**A computational survey of formation energy and mean nearest-neighbour distance in crystals of space group Pmmm**

For 14 crystals of space group Pmmm, the formation energy and mean nearest-neighbour distance were determined by calculation. The method was PBE and the code was CP2K 2026.2. Unlike the other columns, the mean atomic mass is determined by the formula and not by calculation.

| crystal | formation energy (eV/atom) | mean atomic mass (u) | mean nearest-neighbour distance (Å) |
|---|---|---|---|
| Si2GeSnO8 | −1.82 | 31.29 | 1.86 |
| CsPbICl2 | −1.42 | 107.58 | 3.18 |
| Ge3SnO8 | −1.42 | 38.72 | 1.94 |
| CsKPdBr4 | −1.31 | 85.43 | 2.82 |
| CsSnI2Cl | −1.21 | 108.17 | 3.25 |
| Ti4Si3Ge | −0.51 | 43.54 | 2.62 |
| HfTi3Si4 | −0.50 | 54.30 | 2.64 |
| CoPt3Si8 | −0.44 | 72.40 | 2.40 |
| Ti3NbSi2Ge2 | −0.44 | 54.74 | 2.62 |
| Ti3NbGe4 | −0.42 | 65.88 | 2.64 |
| CoNi3Si8 | −0.37 | 38.31 | 2.33 |
| NiRu3Si8 | −0.28 | 48.88 | 2.39 |
| CoPd3Si8 | −0.24 | 50.24 | 2.40 |
| CsLaSi4 | −0.21 | 64.03 | 2.74 |

The largest mean nearest-neighbour distance in the table belongs to CsSnI2Cl (3.25 Å), and the smallest to Si2GeSnO8 (1.86 Å). A larger mean nearest-neighbour distance is, for the most part, accompanied by a higher mean atomic mass. Comparing HfTi3Si4 with CoPt3Si8 illustrates a departure from the trend. With a mean nearest-neighbour distance of 2.64 Å against 2.40 Å, HfTi3Si4 might be expected to follow the pattern, yet its mean atomic mass of 54.30 u is lower than the 72.40 u found for CoPt3Si8.